Calculations with G0W0@PBE in VASP 6.6.1 yield the band gaps for 6 crystals that contain lanthanum. These values make up the table. Before these calculations, the structures were relaxed with LDA. The formula alone fixes the mean atomic mass listed in the table.

| crystal | mean atomic mass (u) | band gap (eV) |
|---|---|---|
| LaAgO2 (R-3m) | 69.7 | 2.8 |
| LaTaO4 (P-4m2) | 64.0 | 3.1 |
| KLaTi2O6 (P4/mmm) | 37.0 | 3.4 |
| LaYO3 (P-3m1) | 55.2 | 5.8 |
| LaScO3 (R-3c) | 46.4 | 6.2 |
| LaAsO4 (I4_1/amd) | 46.3 | 6.5 |

- The mean atomic mass mostly falls as the band gap rises.
- Compare LaScO3 with KLaTi2O6. The band gap is 6.2 eV for LaScO3 and 3.4 eV for KLaTi2O6. The mean atomic mass, however, is 46.4 u for LaScO3 and 37.0 u for KLaTi2O6, so it is higher for LaScO3.
- The band gap is largest for LaAsO4 (6.5 eV). It is smallest for LaAgO2 (2.8 eV).